Listed below are 8 crystals that contain copper with their Fermi velocity and mean nearest-neighbour distance, all calculated with PBE using GPAW 26.7.0.

| crystal | structure | mean Fermi velocity (×10⁵ m/s) | mean nearest-neighbour distance (Å) |
|---|---|---|---|
| InCu | R-3m | 11.874 | 2.7951 |
| MgCuPI | P4/mmm | 4.183 | 2.7488 |
| ZrAlCu2 | Heusler | 6.984 | 2.7073 |
| TiCu2W | Pmm2 | 3.703 | 2.6679 |
| CuRh | Cmmm | 3.469 | 2.5899 |
| TiCoCuPd | P4mm | 2.524 | 2.5535 |
| Cu3Pt | P2/m | 6.307 | 2.5274 |
| AlCuO2 | R3m | 1.228 | 1.8432 |

InCu has the largest mean nearest-neighbour distance in the set, 2.7951 Å, while AlCuO2 has the smallest mean nearest-neighbour distance, 1.8432 Å. The Fermi velocity and the mean nearest-neighbour distance tend to rise together across the table. An exception appears when Cu3Pt is compared with TiCu2W. With a Fermi velocity of 6.307 ×10⁵ m/s against 3.703 ×10⁵ m/s, Cu3Pt has the higher Fermi velocity, while its mean nearest-neighbour distance (2.5274 Å) is smaller than that of TiCu2W (2.6679 Å).